Calculated formation energy and band gap, crystals of space group C2/c that contain selenium

The table lists the formation energy and band gap of 8 crystals of space group C2/c that contain selenium. All values were calculated with PBEsol in GPAW 26.7.0.

```
crystal,formation energy (eV/atom),band gap (eV)
KMnSe2,-0.72,0.000
PbSeO4,-0.89,3.290
SnSeO4,-0.81,2.616
Zr3HfSe8,-1.21,0.481
Sn3SeS2,-0.45,0.000
Pb3TeSe2,-0.46,0.246
NaNiSe2,-0.47,0.000
AlInSe2,-0.64,0.000
```

A larger band gap tended to go with a lower formation energy in this table. Not every pair followed it. Pb3TeSe2 had a larger band gap than KMnSe2 (0.246 eV against 0.000 eV), but a formation energy of −0.46 eV/atom, which was higher than the −0.72 eV/atom of KMnSe2.